# Minimum direct gap, volume per atom, minimum optical phonon frequency and maximum zone-centre phonon frequency without LO shift of crystals that contain hafnium

The table lists the minimum direct gap, volume per atom, minimum optical phonon frequency and maximum zone-centre phonon frequency without LO shift of 9 crystals that contain hafnium, calculated with PBE in VASP.

```
crystal     structure  minimum direct gap (eV)  volume per atom (Å³)  min. optical phonon at Γ (cm⁻¹)  max. phonon at Γ, no LO shift (cm⁻¹)
HfSiO4          I-4m2                      4.1                  11.5                            115.8                                 781.3
ZrHf3O8          Immm                      3.7                  12.8                             69.3                                 770.0
HfS2             Pa-3                      0.7                  20.7                            -73.7                                 343.9
HfSnO4        P-42_1m                      2.4                  12.7                             99.1                                 747.9
Hf3GeO8         P-43m                      4.4                  10.8                             99.4                                 715.0
HfPbSO2        P4/mmm                      1.6                  17.7                           -144.6                                 466.2
CaHfAl2O6         R32                      3.9                  10.1                           -201.4                                 761.6
HfSe2           I-42d                      2.3                  35.6                             43.3                                 237.3
ZrHfNi2Sn2        R3m                      0.9                  19.2                            109.5                                 223.0
```

The minimum direct gap of Hf3GeO8, 4.4 eV, is the largest minimum direct gap in the set. At the other end lies HfS2, with 0.7 eV. For the majority of entries, a larger minimum direct gap is accompanied by a smaller volume per atom. HfSe2 and ZrHfNi2Sn2 run counter to this trend. The minimum direct gap is 2.3 eV for HfSe2 and 0.9 eV for ZrHfNi2Sn2, whereas the volume per atom is 35.6 Å³ and 19.2 Å³, so that the volume per atom of HfSe2 is larger despite its larger minimum direct gap. A mean minimum direct gap of 3.4 eV is found for the 6 crystals that contain oxygen, against 1.3 eV for the rest. A negative value in the phonon frequency table represents an imaginary frequency and shows that the structure, as given, is not stable.